Results for volume per atom, density and band gap of crystals of space group C2/m

Below, 16 crystals of space group C2/m are listed together with their volume per atom, density and band gap, which were obtained from rVV10 calculations in VASP 6.6.1. The values of mean atomic mass were obtained from the formula, not from the calculations.

| crystal | mean atomic mass (u) | volume per atom (Å³) | density (g/cm³) | band gap (eV) |
|---|---|---|---|---|
| MnH2O2 | 17.79 | 8.96 | 3.30 | 0.71 |
| NiH2O2 | 18.54 | 7.86 | 3.92 | 1.09 |
| Li5TaO5 | 26.88 | 9.99 | 4.47 | 3.68 |
| B2AsN | 27.64 | 11.32 | 4.05 | 0.00 |
| PS2 | 31.70 | 20.96 | 2.51 | 0.81 |
| CoCl2 | 43.28 | 20.70 | 3.47 | 0.40 |
| PdSiS3 | 46.14 | 21.15 | 3.62 | 1.01 |
| AsS2 | 46.35 | 22.29 | 3.45 | 0.94 |
| SbS2 | 61.96 | 24.34 | 4.23 | 0.73 |
| TiNb2SnSe4S4 | 66.38 | 22.20 | 4.97 | 0.00 |
| ZrPtS4 | 69.09 | 21.41 | 5.36 | 0.38 |
| BiS2 | 91.03 | 25.04 | 6.04 | 0.96 |
| MnI2 | 102.91 | 33.74 | 5.07 | 1.20 |
| Ag | 107.87 | 18.14 | 9.87 | 0.00 |
| WMoTe3S | 115.77 | 24.64 | 7.80 | 0.46 |
| SnPb3Se4 | 132.02 | 32.12 | 6.83 | 0.00 |

Of all entries, Ag has the highest density, at 9.87 g/cm³, while PS2 has the lowest, at 2.51 g/cm³. Where the mean atomic mass is higher, the density is mostly higher too. An exception is found in AsS2 and Li5TaO5: the mean atomic mass of AsS2 is higher (46.35 u against 26.88 u), yet its density is lower (3.45 g/cm³ against 4.47 g/cm³). Although the atoms of AsS2 are heavier on average, its density is lower than that of Li5TaO5. The reason is that more room is taken up per atom in AsS2, 22.29 Å³ compared with 9.99 Å³, and density is given by the mean atomic mass over the volume per atom. The density is seen to rise at every step of the series PS2 2.51 g/cm³, AsS2 3.45 g/cm³, SbS2 4.23 g/cm³, BiS2 6.04 g/cm³, in which a single element is replaced by the next one down its group.